SCAN calculations with GPAW were performed for 9 crystals that contain thallium, and the resulting mean nearest-neighbour distance and band gap are given in the table.

```
crystal    structure  mean nearest-neighbour distance (Å)  band gap (eV)
Tl2SiF6        Fm-3m                                1.997           5.27
CsTlBr2        P-3m1                                3.426           3.45
CsTlI2         P-3m1                                3.624           3.13
MgZrTlIr       F-43m                                2.849           0.86
Tl2Te5          I4/m                                2.899           0.40
YTl3      Cu3Au type                                3.319           0.00
Sc3TlC         Pm-3m                                2.447           0.00
Y3TlC          Pm-3m                                2.647           0.00
GaTlTe2         R-3m                                2.972           0.00
```

The band gap and the mean nearest-neighbour distance of the listed crystals do not appear to be correlated in any clear way.